The following table summarizes the Young's modulus and formation energy of 16 crystals that contain hafnium, as calculated with SevenNet at the SevenNet-0 level.

```
crystal         structure  Young's modulus (GPa)  formation energy (eV/atom)
Hf2Ta5C7           I4/mmm                    356                     -0.7627
ZrHfMo4N6           P-3m1                    299                     -0.7568
ZrHf2CN2               C2                    294                     -1.5456
Hf2Ti3NbN6             Cm                    272                     -1.6679
HfO2               Pca2_1                    260                     -3.5693
Zr2Hf3N5             R-3m                    256                     -1.7590
Hf2GeSnO8            Pmmn                    231                     -2.5680
Zr2Hf2SiGe3O16      P-4m2                    215                     -2.7176
HfGe5N8             F-43m                    215                     -0.2204
Hf8C5                R-3m                    207                     -0.8367
KLaHf2O6             Pmm2                    186                     -3.3336
Hf2TiMoSi8             P2                    131                     -0.5527
HfV3Si4Ge4           C222                    123                     -0.3256
HfNiMo               Imma                    110                     -0.3354
Hf3Fe3Ge2Pb         P-62m                    104                     -0.3432
HfSO5                Pnma                    103                     -2.3444
```

When the Young's modulus is compared with the formation energy, no clear pattern emerges. The Young's modulus ranges from 103 GPa for HfSO5 to 356 GPa for Hf2Ta5C7. The 3 crystals that contain carbon have a mean Young's modulus of 286 GPa, compared with 193 GPa for the others.